The following table gives the ionisation energy and electron affinity for 11 films with (10-10) faces. The values are results of PBEsol calculations run in VASP 6.6.1.

| crystal | crystal structure | film | ionisation energy (eV) | electron affinity (eV) |
|---|---|---|---|---|
| GaN(10-10) | wurtzite | 13.8 Å | 5.8 | 4.134 |
| InP(10-10) | wurtzite | 7.2 Å | 5.2 | 4.011 |
| Al3GaIn2N6(10-10) | – | 9 Å, In at the surface | 5.2 | 4.015 |
| Pb3Te2Se(10-10) | P-3m1 | 11.6 Å | 4.5 | 4.163 |
| Sc2Al3InN6(10-10) | P31m | 9.8 Å | 4.4 | 2.287 |
| Sn3Te2Se(10-10) | P-3m1 | 11.4 Å | 4.3 | 4.314 |
| Ge(10-10) | P6_3/mmc | 17.3 Å, H-capped | 4.1 | 3.822 |
| Mg2ZnO3(10-10) | – | 10 Å, Mg at the surface | 4.0 | 3.897 |
| ScGa2N3(10-10) | – | 8 Å, Sc at the surface | 3.7 | 2.196 |
| C(10-10) | P6_3/mmc | 4.3 Å, H-capped | 3.6 | 0.994 |
| Na2MgSn(10-10) | P6_3/mmc | 4.3 Å | 2.6 | 2.576 |

Among the entries, Sn3Te2Se(10-10) has the largest electron affinity, at 4.314 eV, and C(10-10) has the smallest electron affinity, at 0.994 eV. Ordering the crystals by ionisation energy shows that the electron affinity mostly follows. Those with a higher ionisation energy usually have a larger electron affinity. The trend does not hold for all pairs. The ionisation energy of InP(10-10) is higher than that of Sn3Te2Se(10-10) (5.2 eV against 4.3 eV), but its electron affinity is smaller (4.011 eV against 4.314 eV).